### Computed change in volume per atom and density of states near the Fermi level of point defects in crystals that contain gold

For 13 point defects in crystals that contain gold, the change in volume per atom and density of states near the Fermi level listed in the table are results of calculations carried out with GPAW 26.7.0 at the PBEsol level.

```
crystal,crystal structure,defect,change in volume (%),DOS within 0.4 eV of the Fermi level (states/eV per atom)
Li2GaAu,F-43m,"Mn-doped, cell of 32 atoms",-0.5,0.333
In3Ni2Au2Sn3,P3m1,16.7% Ga,-1.2,0.353
MgAuSb,I-4m2,"25% Sn, −2% biaxial strain in the (001) plane",-1.0,0.190
MgGaAu,P-62m,16.7% In,4.3,0.340
In2AuSn2,Aea2,25% Zn,-0.1,0.435
InAuTe2,R3m,14.3% Si,-1.1,0.237
Ti3Au,Pm-3n,"Pt-doped, cell of 32 atoms",-0.4,1.100
Cu3Au3Sn2,Amm2,16.7% Ag,-0.4,0.281
Cu5AuSn2,Amm2,25% As,-1.8,0.284
CuAu3,Cmmm,12.5% Pt,0.6,0.291
CuAu2,P-3m1,"In-doped, cell of 27 atoms",0.7,0.303
CuAu,P4/mmm,25% Ag,4.9,0.286
Ag2AuSn,P3m1,25% Cd,3.3,0.327
```

No consistent connection between the change in volume per atom and the density of states near the Fermi level emerges from these data. At one end of the range of changes in volume per atom stands CuAu with 25% Ag with 4.9 %, at the other Cu5AuSn2 with 25% As with −1.8 %.